The table holds calculated effective hole mass and band gap for 9 crystals that contain yttrium. The method was LDA, and the program was VASP 6.6.1. The structures used here come from an earlier relaxation with PBEsol. Note the mean atomic mass column. It is taken from the formula, not from the calculations.

```
crystal,mean atomic mass (u),hole mass (mₑ),band gap (eV)
LuYSi2O7 (C2),39.3,2.51,4.68
LaYTa2O8 (P2),59.8,2.06,3.84
YScAg2H8 (I-4),29.8,0.35,0.75
LaYBe2O5 (Cc),36.2,1.52,4.39
LaYAl2O6 (I-42m),37.8,1.05,3.58
YSc2In2N5 (P1),47.8,0.82,1.35
YScGa2O6 (P2_1/c),36.9,1.13,2.25
Y4S5O (P2_12_12),53.2,1.03,2.12
LaYTa2O8 (C2),59.8,2.00,3.90
```

The effective hole mass ranges from 0.35 mₑ for YScAg2H8 to 2.51 mₑ for LuYSi2O7. The band gap and the effective hole mass mostly rise together. A crystal with a larger band gap usually has a larger effective hole mass. Not every pair follows the trend. Take LaYBe2O5 and LaYTa2O8 (P2), with a band gap of 4.39 eV and 3.84 eV. The effective hole mass values are 1.52 mₑ and 2.06 mₑ. So the effective hole mass of LaYBe2O5 is smaller, against the trend. Take the 3 crystals that contain scandium. Their effective hole mass is 0.77 mₑ on average. The remaining crystals average 1.70 mₑ.